This table holds the surface energy and mean nearest-neighbour distance of 8 films with (110) faces. All values were computed in MACE 0.3.16 at the MACE-MPA-0 level.

\begin{tabular}{lrrrr}
\hline
crystal & crystal structure & film & surface energy (J/m²) & mean nearest-neighbour distance (Å) \\
\hline
LiHg(110) & CsCl type & 6.9 Å & 0.514 & 2.87 \\
GaAs(110) & zinc blende & 10.0 Å & 0.576 & 2.47 \\
YRuBi(110) & half-Heusler & 4.7 Å & 0.683 & 2.66 \\
NiPtSiGe(110) & P4mm & 7.0 Å & 0.778 & 2.46 \\
NbAs(110) & I4\_1md & 4.9 Å & 1.423 & 2.58 \\
NbP(110) & I4\_1md & 5.8 Å & 1.881 & 2.46 \\
TiCr2WC2(110) & P4mm & 8.5 Å & 2.305 & 1.96 \\
MnCoNi2B2(110) & Fmm2 & 7.2 Å & 2.543 & 2.03 \\
\hline
\end{tabular}

The mean nearest-neighbour distance is largest for LiHg(110) (2.87 Å) and smallest for TiCr2WC2(110) (1.96 Å). Sorting by surface energy roughly sorts by mean nearest-neighbour distance as well, but in the opposite direction. Compare YRuBi(110) and GaAs(110): the surface energy is 0.683 J/m² for YRuBi(110) and 0.576 J/m² for GaAs(110), while the mean nearest-neighbour distance is 2.66 Å and 2.47 Å. So here the higher surface energy goes with the larger mean nearest-neighbour distance.